Band gap, lattice parameter a and transverse speed of sound of crystals of space group Pmn2_1 from calculation

Here we gather the calculated band gap, lattice parameter a and transverse speed of sound of 7 crystals of space group Pmn2_1. Every value was obtained with LDA using CP2K 2026.2.

```
crystal  band gap (eV)   a (Å)  transverse speed of sound (km/s)
Ge7C             0.000  3.7592                              3.21
Al2AsP           1.328  3.9101                              3.83
Al2SbAs          0.871  4.1515                              2.99
In2TeS           0.454  4.1660                              1.76
GaAlSb2          0.476  4.2856                              2.55
Cd2TeS           0.267  4.3297                              1.73
Cd2TeSe          0.306  4.4255                              1.64
```

A general trend links the two properties, in that a higher transverse speed of sound usually comes with a smaller lattice parameter a. A counterexample is provided by Al2AsP, whose transverse speed of sound of 3.83 km/s is higher than the 3.21 km/s of Ge7C, while its lattice parameter a (3.9101 Å) is nevertheless larger than the 3.7592 Å of Ge7C. The two ends of the table in transverse speed of sound are Al2AsP, with 3.83 km/s, and Cd2TeSe, with 1.64 km/s, the former having the highest transverse speed of sound and the latter the lowest transverse speed of sound. If we separate out the 3 crystals that contain tellurium, their mean transverse speed of sound is 1.71 km/s, while the others average 3.15 km/s.